Here are 8 point defects in crystals that contain indium. The distance to the site's neighbours and change in volume per atom in each row come from SevenNet-l3i5 calculations run in SevenNet.

| crystal | crystal structure | defect | mean distance to neighbours (Å) | change in volume (%) |
|---|---|---|---|---|
| AlInO3 | R3c | Sn-doped, cell of 40 atoms | 2.1707 | 0.221 |
| In2BAs2P | I-4m2 | Fe-doped, cell of 30 atoms | 2.3468 | 0.262 |
| ScZnInO4 | R3m | Ga-doped, cell of 28 atoms | 1.9244 | 0.333 |
| Ga4InAs5 | R3m | Mg-doped, cell of 40 atoms | 2.5889 | 0.627 |
| AlInAs2 | P-4m2 | 25% Sn | 2.7073 | 0.742 |
| In2CdO4 | spinel | F-doped, cell of 28 atoms | 2.3930 | 1.356 |
| MgIn2S4 | I4_1/amd | Sb-doped, cell of 28 atoms | 2.8359 | 2.647 |
| AlInCu2O4 | C2/m | 25% Cl | 2.7037 | 24.674 |

Crystals with a larger change in volume per atom mostly have a larger distance to the site's neighbours too. Ga-doped ScZnInO4 and Sn-doped AlInO3 go against this. Ga-doped ScZnInO4 has the larger change in volume per atom, 0.333 % to 0.221 %, while its distance to the site's neighbours of 1.9244 Å is smaller than the 2.1707 Å of Sn-doped AlInO3. Of the crystals here, 4 contain oxygen. The distance to the site's neighbours averages 2.2980 Å among them and 2.6197 Å among the rest.